# Properties of crystals of three elements: phonon-limited resistivity at 300 K, Fermi velocity and minimum optical phonon frequency

For 14 crystals of three elements, the phonon-limited resistivity at 300 K, Fermi velocity and minimum optical phonon frequency were calculated with PBEsol, using the unnamed code, and are collected in the table.

```
crystal  structure  resistivity from phonons at 300 K (μΩ cm)  mean Fermi velocity (×10⁵ m/s)  min. optical phonon at Γ (cm⁻¹)
AlIr2W      P4/mmm                                       5.77                             7.9                            113.9
NbWMo2        Cmmm                                       4.81                             7.2                             97.6
InNi2Cu     I4/mmm                                       4.44                             6.5                            148.6
InNiCu2     P4/mmm                                       7.63                             6.0                            122.4
TaNbW2        Cmm2                                       7.66                             5.9                             89.7
CuIr2W      P4/mmm                                      12.60                             5.3                            105.6
AlGaRu2    Heusler                                       8.85                             5.1                            173.5
IrWGe2     Heusler                                      24.70                             4.9                            116.4
PtRuW2        Pmm2                                      21.02                             4.3                             91.8
TiAlW2      P4/mmm                                      17.61                             4.1                            130.1
TaCo2Mo       Cmmm                                      15.92                             4.0                             65.1
NbGaCo2     P4/mmm                                      16.68                             3.9                            148.7
TiGa2Ag      P-6m2                                      29.59                             3.7                             79.8
V2AlC          R3m                                      16.29                             3.2                            187.0
```

The highest phonon-limited resistivity at 300 K in the table is found for TiGa2Ag (29.59 μΩ cm), the lowest for InNi2Cu (4.44 μΩ cm). Where the phonon-limited resistivity at 300 K is higher, the Fermi velocity is usually lower. An exception is seen for IrWGe2 and V2AlC: IrWGe2 has the higher phonon-limited resistivity at 300 K of the two (24.70 μΩ cm against 16.29 μΩ cm), yet its Fermi velocity is higher (4.9 ×10⁵ m/s against 3.2 ×10⁵ m/s). Another exception is found for AlIr2W and InNi2Cu. Although AlIr2W has the higher phonon-limited resistivity at 300 K (5.77 μΩ cm against 4.44 μΩ cm), its Fermi velocity of 7.9 ×10⁵ m/s is higher than that of InNi2Cu (6.5 ×10⁵ m/s). Averaged over the 3 crystals that contain copper, the phonon-limited resistivity at 300 K is 8.22 μΩ cm. The remaining crystals average 15.35 μΩ cm.